Below are the formation energy, c-axis product of resistivity and mean free path and c-axis Drude plasma energy of 14 crystals of space group I4/mmm, all calculated with PBEsol in VASP 6.6.1.

```
crystal    formation energy (eV/atom)  c-axis product of resistivity and mean free path (×10⁻¹⁶ Ω m²)  c-axis Drude plasma energy (eV)
ZrTa2C3                       −0.7610                                                             8.8                              6.9
Ti2InCu                       −0.1250                                                            11.7                              4.1
Ta3W2                         −0.0860                                                             8.5                              6.4
Ta2AgRu                        0.0772                                                             8.4                              5.6
HfCo2Si2                      −0.8397                                                             8.2                              5.7
Al3Ru2                        −0.6791                                                            31.3                              3.0
LuNi2SiB2                     −0.1632                                                            12.1                              4.8
V3Cu2                          0.0206                                                            16.6                              3.1
LaMo2B2                       −0.1045                                                            58.2                              1.8
ZrCo2Si2                      −0.8927                                                             8.3                              5.6
Zr2TiN3                       −1.9093                                                            10.5                              5.7
AlTc2                         −0.4022                                                            13.0                              4.3
InAg3                         −0.0651                                                             8.9                              8.6
AgRu3                          0.5384                                                            12.3                              4.1
```

In terms of c-axis Drude plasma energy, the range runs from 1.8 eV for LaMo2B2 up to 8.6 eV for InAg3. On the whole, the c-axis Drude plasma energy falls as the c-axis product of resistivity and mean free path rises in this table. InAg3 doesn't follow this. Its c-axis product of resistivity and mean free path is larger than that of ZrCo2Si2 (8.9 ×10⁻¹⁶ Ω m² against 8.3 ×10⁻¹⁶ Ω m²), yet its c-axis Drude plasma energy, 8.6 eV, is higher than the 5.6 eV of ZrCo2Si2. Averaged over the 3 crystals that contain tantalum, the c-axis Drude plasma energy comes to 6.3 eV. For the rest it is 4.6 eV.